Entropy at 298 K, formation energy and Grüneisen parameter of crystals of space group P-43m that contain antimony

The table below holds 14 crystals of space group P-43m that contain antimony. Its columns give the entropy at 298 K, formation energy and Grüneisen parameter. The values come from calculations with PBEsol in VASP.

| crystal | entropy at 298 K (J/(K·mol of atoms)) | formation energy (eV/atom) | Grüneisen parameter at 300 K |
|---|---|---|---|
| Nb4Fe4Sb3As | 27.21 | -0.440 | 1.6 |
| Ga4SbP3 | 29.59 | -0.275 | 0.7 |
| Sc4Ni3PdSb4 | 30.92 | -0.971 | 1.6 |
| Ta3NbRu4Sb4 | 31.70 | -0.376 | 1.6 |
| Sc4NiPd3Sb4 | 32.76 | -1.035 | 1.7 |
| Ga4SbAs3 | 34.64 | -0.239 | 0.8 |
| Al3InSb4 | 36.01 | -0.096 | 0.5 |
| Mg4NiAg3Sb4 | 36.64 | -0.301 | 1.8 |
| Y3ScPt4Sb4 | 37.49 | -1.218 | 1.8 |
| Mg4Ag3PdSb4 | 37.62 | -0.365 | 1.8 |
| Ga4Sb3As | 37.73 | -0.149 | 0.7 |
| Lu3YPt4Sb4 | 39.76 | -1.192 | 1.8 |
| In4Sb3P | 41.60 | -0.076 | 0.6 |
| GaIn3Sb4 | 43.09 | -0.074 | 0.6 |

The formation energy and the Grüneisen parameter tend to move in opposite directions. A higher formation energy mostly comes with a smaller Grüneisen parameter. One exception is Mg4NiAg3Sb4 against Sc4Ni3PdSb4. Mg4NiAg3Sb4 has the higher formation energy (-0.301 eV/atom against -0.971 eV/atom). Yet its Grüneisen parameter is larger: 1.8 against 1.6. Likewise, compare Mg4Ag3PdSb4 with Sc4NiPd3Sb4. The formation energy of Mg4Ag3PdSb4 is -0.365 eV/atom, and that of Sc4NiPd3Sb4 is -1.035 eV/atom. The higher formation energy belongs to Mg4Ag3PdSb4. The Grüneisen parameter of Mg4Ag3PdSb4 is nevertheless larger, with 1.8 against 1.7. The highest formation energy in the table is that of GaIn3Sb4. The lowest is that of Y3ScPt4Sb4.